Runs in VASP with PBE+D3(BJ) gave the defect formation energy and maximum shift of a host atom of the 13 point defects in crystals that contain tellurium listed in the table.

| crystal | crystal structure | defect | defect formation energy (eV) | max. shift of a host atom (Å) |
|---|---|---|---|---|
| ZnPbTeSe | R3m | Te-on-Pb antisite, cell of 28 atoms | 1.21 | 1.045 |
| Ga4Te3S | P3m1 | Ga vacancy (site 1 of 4), −2% biaxial strain in the (0001) plane, cell of 31 atoms | 1.66 | 1.153 |
| Pt3TeSe5 | P3m1 | Se vacancy (site 1 of 5), cell of 35 atoms | 1.99 | 0.128 |
| Mo4Te2SeS5 | P3m1 | S vacancy (site 4 of 5), cell of 35 atoms | 3.37 | 0.153 |
| HfTiTe2Se2 | P3m1 | Hf-on-Ti antisite, cell of 24 atoms | −0.46 | 0.082 |
| ZrHf3Te2Se6 | Pm | Se vacancy (site 2 of 6), cell of 23 atoms | 3.68 | 0.117 |
| GaIn5Te2Se4 | P3m1 | Ga-on-Te antisite (site 2 of 2), cell of 36 atoms | 1.83 | 0.598 |
| Nb4TeSe7 | P3m1 | Te-on-Se antisite (site 2 of 7), cell of 36 atoms | 0.63 | 0.079 |
| PtTeS | P3m1 | Pt vacancy, cell of 26 atoms | 1.90 | 0.458 |
| BiSb3Te3S3 | Cm | Bi-on-Te antisite (5-fold site), cell of 30 atoms | 0.64 | 0.095 |
| ZrHfTeS3 | P3m1 | S vacancy (site 2 of 3), cell of 23 atoms | 4.01 | 0.044 |
| ZrSnTe2S2 | P3m1 | Sn-on-S antisite (next to 3 Zr), cell of 24 atoms | 2.68 | 0.198 |
| Mo4TeSeS6 | P3m1 | Se interstitial, cell of 37 atoms | 1.51 | 1.487 |

No clear relation between the defect formation energy and the maximum shift of a host atom was seen in this table. The Se interstitial in Mo4TeSeS6 came out with the largest maximum shift of a host atom (1.487 Å), while the S vacancy in ZrHfTeS3 had the smallest maximum shift of a host atom (0.044 Å). The mean maximum shift of a host atom was 0.081 Å among the 3 crystals that contain hafnium and 0.539 Å among the rest.